## Table of distance to the site's neighbours, maximum atomic spin moment, change in volume per atom and gap between filled and empty levels for point defects in crystals that contain boron

This entry lists 11 point defects in crystals that contain boron together with their distance to the site's neighbours, maximum atomic spin moment, change in volume per atom and gap between filled and empty levels, which I obtained from r2SCAN+rVV10 calculations in the unnamed code.

| crystal | crystal structure | defect | mean distance to neighbours (Å) | max. spin moment of an atom (μB) | change in volume (%) | gap between filled and empty levels (eV) |
|---|---|---|---|---|---|---|
| BP | R3m | O-doped, cell of 50 atoms | 1.56 | 0.034 | −2.8 | 0.00 |
| B | R-3m | Be-doped, cell of 48 atoms | 1.84 | 0.252 | 0.9 | 0.16 |
| SrSnB2O6 | R-3 | In-doped, cell of 40 atoms | 2.14 | 0.061 | 1.1 | 0.00 |
| AlBO3 | R-3c | Si-doped, cell of 40 atoms | 1.99 | 0.294 | 1.4 | 0.87 |
| Mg3BN3 | P6_3/mmc | Ge-doped, cell of 56 atoms | 1.76 | 0.190 | 1.6 | 0.56 |
| BN | P-6m2 | 12.5% C | 1.49 | 0.221 | 1.8 | 0.74 |
| YAl3B4O12 | R32 | Zn-doped, cell of 40 atoms | 2.02 | 0.132 | 2.0 | 0.00 |
| CuBSe2 | I-42d | I-doped, cell of 32 atoms | 2.45 | 0.234 | 2.3 | 0.68 |
| GaBO3 | R-3c | Zn-doped, cell of 40 atoms | 1.77 | 0.190 | 2.8 | 0.00 |
| BaGeB2O6 | R-3 | P-doped, cell of 40 atoms | 1.88 | 0.306 | 3.7 | 1.88 |
| AlBN2 | Pmc2_1 | Pb-doped, cell of 32 atoms | 2.17 | 0.193 | 4.6 | 0.41 |

Where the maximum atomic spin moment is larger, the gap between filled and empty levels tends to be larger too, with some exceptions. An exception I find is Be-doped B, whose maximum atomic spin moment (0.252 μB) is larger than that of Ge-doped Mg3BN3 (0.190 μB) while its gap between filled and empty levels (0.16 eV) is smaller than that of Ge-doped Mg3BN3 (0.56 eV).